Band gaps of crystals that contain antimony

Below you'll find 6 crystals that contain antimony with their band gaps. These are calculated values. The method was vdW-DF-cx, run in Quantum ESPRESSO. The crystal structures had been relaxed beforehand with r2SCAN, a different method from the one used here. The mean atomic mass is not a result of the calculations. It follows from the formula.

| crystal | mean atomic mass (u) | band gap (eV) |
|---|---|---|
| Al6SbAs3P2 (Cm) | 47.53 | 1.1 |
| Al3Ga3SbAs3P2 (Cm) | 58.22 | 0.7 |
| BSb (zinc blende) | 66.28 | 0.7 |
| AlIn2SbAs2 (Cm) | 88.04 | 0.0 |
| Al8Sb4As3P (C2) | 59.91 | 1.2 |
| LaYSb2 (P4/mmm) | 117.83 | 0.0 |

Crystals with a larger band gap mostly have a lower mean atomic mass. It is a tendency, not a strict rule. Against this, Al8Sb4As3P has a larger band gap than Al6SbAs3P2 (1.2 eV against 1.1 eV). Its mean atomic mass, 59.91 u, is higher than that of Al6SbAs3P2, 47.53 u. 3 crystals in the table contain phosphorus. Their mean band gap is 1.0 eV, against 0.2 eV for the others.